### Calculated density of states near the Fermi level and elastic constant C33 of crystals of three elements

The table below gives the density of states near the Fermi level and elastic constant C33 of 11 crystals of three elements, which I calculated with PBE in Quantum ESPRESSO 7.5.

| crystal | structure | DOS within 0.2 eV of the Fermi level (states/eV per atom) | C33 (GPa) |
|---|---|---|---|
| TaRuC2 | P4/mmm | 0.658 | 606.1 |
| NiCuSn | I4/mmm | 0.440 | 176.2 |
| ZrIrSi3 | I4mm | 0.413 | 264.0 |
| HfTi2N3 | P-3m1 | 0.366 | 459.6 |
| Al2NiRu | P4/mmm | 0.351 | 310.8 |
| LiHgO | P4/mmm | 0.209 | 232.4 |
| WSiGe | I4mm | 0.177 | 414.1 |
| MoSi3C4 | P3m1 | 0.173 | 493.4 |
| MoSiGe | I4mm | 0.137 | 385.6 |
| Nb2CO | P-6m2 | 0.124 | 587.3 |
| LiAgO | P4/mmm | 0.111 | 320.9 |

At the top end of elastic constant C33 is TaRuC2 with 606.1 GPa. At the bottom end is NiCuSn with 176.2 GPa. In this set, knowing the density of states near the Fermi level of a crystal tells little about its elastic constant C33. Among the 3 entries that contain carbon, the elastic constant C33 averages 562.3 GPa. The remaining crystals average 320.4 GPa.